Values of effective electron mass, band gap and effective hole mass for 12 crystals that contain scandium are given below. They were computed with the unnamed plane-wave code using r2SCAN.

```
crystal,structure,electron mass (mₑ),band gap (eV),hole mass (mₑ)
Sc4InBN6,P3m1,0.316,1.104,0.64
Sc4AlN5,C2/m,0.296,0.609,0.40
Sc4S3O3,R32,1.944,1.718,0.67
ScPSe2S2,C2,1.016,1.272,1.22
Sc3GaN4,R-3m,0.371,0.897,0.69
Sc3Ga4InO12,C2/m,0.352,3.272,1.62
LuYSc2O6,Imm2,0.631,4.018,1.15
ScAlO3,C2/c,2.602,4.523,0.94
Y2ScIn3N6,Pm,0.305,1.175,0.67
ScAlGa2O6,P1,0.367,3.818,3.89
LaScSe3,Pnma,0.868,1.643,0.38
Sc3AlN4,R-3m,0.310,0.622,0.42
```

Band gap and effective electron mass tend to rise together across the table. The tendency does not hold for ScAlGa2O6 compared with ScPSe2S2. Although ScAlGa2O6 has the larger band gap (3.818 eV, against 1.272 eV for ScPSe2S2), its effective electron mass of 0.367 mₑ is smaller than the 1.016 mₑ of ScPSe2S2. Another case: LuYSc2O6 has a larger band gap than Sc4S3O3 (4.018 eV vs. 1.718 eV), while the effective electron mass of LuYSc2O6 (0.631 mₑ) is smaller than that of Sc4S3O3 (1.944 mₑ). Some of these crystals exist only on paper. Calculations of this kind cannot show which of them can be made.